Formation energy and net spin moment per atom of crystals that contain iron

For 9 crystals that contain iron, the table gives formation energy and net spin moment per atom as calculated with PBE in VASP 6.6.1.

```
crystal              formation energy (eV/atom)  net moment per atom (μB)
Fe3C2 (Pnma)                               0.13                      0.79
Mn8Fe7Ni (Pm-3m)                           0.12                      1.64
LaFe4Sn2 (P4_2/mnm)                       -0.04                      1.26
VFe2Ni (R-3m)                             -0.10                      0.71
LuGa2Fe4 (P4_2/mnm)                       -0.18                      1.02
Fe3NiB4 (Pm)                              -0.35                      0.31
ZrHf4FeAs9 (P4/n)                         -0.72                      0.10
LaFeBi2O6 (R3)                            -1.69                      0.50
LiMg6FeO8 (P4/mmm)                        -2.41                      0.22
```

The formation energy mostly rises with the net spin moment per atom: a larger net spin moment per atom tends to mean a higher formation energy. Against this tendency, LaFe4Sn2 has a larger net spin moment per atom than Fe3C2 (1.26 μB against 0.79 μB) and yet a lower formation energy (-0.04 eV/atom against 0.13 eV/atom).